Computed effective electron mass, minimum direct gap and formation energy of crystals that contain cadmium

Here we have 13 crystals that contain cadmium. Their effective electron mass, minimum direct gap and formation energy were computed with r2SCAN, using VASP 6.6.1. The mean atomic mass column is not a result of the calculations but follows from the formula.

```
crystal,structure,electron mass (mₑ),mean atomic mass (u),minimum direct gap (eV),formation energy (eV/atom)
Mg2ZnCdO4,Pm,0.26,36,1.628,-2.149
MgCdO2,Pmmn,0.25,42,2.198,-2.077
Ca8MgCdSe10,P3m1,0.46,62,1.654,-1.916
MgZn4CdO6,Cm,0.19,41,1.112,-1.758
GaIn3Cd2O8,R-3m,0.20,55,1.578,-1.746
MgCd4S5,I-4,0.19,63,1.988,-0.967
ZnCd5SeS5,P31m,0.15,72,1.570,-0.807
Zn3Cd2Se4S,R3m,0.12,77,1.319,-0.805
ZnCd3Se4,Pm,0.10,90,1.154,-0.762
SrCaCd4As4,C2/m,0.07,88,0.684,-0.760
Cd6TeS5,C2,0.14,80,1.287,-0.740
Cd5Te3Se2,R3m,0.09,110,0.662,-0.620
Cd5Te4Se,Imm2,0.09,115,0.998,-0.595
```

For most of these crystals, a larger effective electron mass goes along with a lower formation energy. Look at Cd6TeS5 and ZnCd3Se4 to see that the rule is not strict: Cd6TeS5 has a larger effective electron mass (0.14 mₑ against 0.10 mₑ), but a higher formation energy (−0.740 eV/atom against −0.762 eV/atom). The largest effective electron mass in the table belongs to Ca8MgCdSe10 (0.46 mₑ), the smallest to SrCaCd4As4 (0.07 mₑ).